In this example, 20 crystals that contain niobium are compared. Their mean nearest-neighbour distance and formation energy were calculated with PBEsol, using SIESTA. The mean atomic mass in the table is not a result of the calculations. It follows directly from the formula.

| crystal | structure | mean nearest-neighbour distance (Å) | mean atomic mass (u) | formation energy (eV/atom) |
|---|---|---|---|---|
| Nb3Al | Pm-3n | 2.651 | 76 | -0.18 |
| HfNbO4 | I4_1/amd | 2.161 | 56 | -3.15 |
| HfTiNb2Si8 | Cm | 2.514 | 53 | -0.58 |
| Nb4C3N | Pm-3m | 2.223 | 53 | -0.85 |
| Nb5C2N3 | R-3m | 2.194 | 53 | -1.12 |
| LiNb4O5F | P4/mmm | 2.146 | 43 | -2.38 |
| Ta4NbWCN5 | Pm | 2.062 | 90 | -1.31 |
| Zr3TiNb2N6 | C2/m | 2.195 | 49 | -1.89 |
| TaNbC2 | P4/mmm | 2.223 | 74 | -0.70 |
| NbAlCuAg | P4mm | 2.632 | 73 | -0.12 |
| TiNbSiGe | Pmmm | 2.591 | 60 | -0.47 |
| NbP | I4_1md | 2.522 | 62 | -1.11 |
| ScNbSn4 | F222 | 2.922 | 102 | -0.34 |
| KNb4O5F | P4/mmm | 2.162 | 46 | -2.50 |
| NbMn2 | P6_3/mmc | 2.482 | 68 | -0.20 |
| ScNbSi4 | F222 | 2.592 | 42 | -0.60 |
| TiNbN2 | P-3m1 | 2.158 | 42 | -1.63 |
| Ta4Nb4P3C5 | Cm | 2.291 | 78 | -0.36 |
| Nb6As5P | P-62m | 2.583 | 80 | -0.77 |
| HfTa2NbC4 | R3m | 2.235 | 85 | -0.82 |

The mean nearest-neighbour distance ranges from 2.062 Å for Ta4NbWCN5 to 2.922 Å for ScNbSn4. A larger mean nearest-neighbour distance mostly goes with a higher formation energy in this table, but not in every case. Not all crystals follow the trend, as ScNbSi4 and NbMn2 show. The mean nearest-neighbour distance is larger for ScNbSi4 (2.592 Å versus 2.482 Å), but the formation energy of ScNbSi4, -0.60 eV/atom, is lower than that of NbMn2, -0.20 eV/atom. A second case of this kind is given by NbP and TaNbC2. The mean nearest-neighbour distance is 2.522 Å for NbP and 2.223 Å for TaNbC2, so it is larger for NbP. The formation energy, however, is -1.11 eV/atom for NbP and -0.70 eV/atom for TaNbC2, which means that it is lower for NbP. Clearly different values of formation energy are obtained for HfNbO4 (-3.15 eV/atom) and TiNbN2 (-1.63 eV/atom), even though their mean nearest-neighbour distance is nearly the same (2.161 Å and 2.158 Å).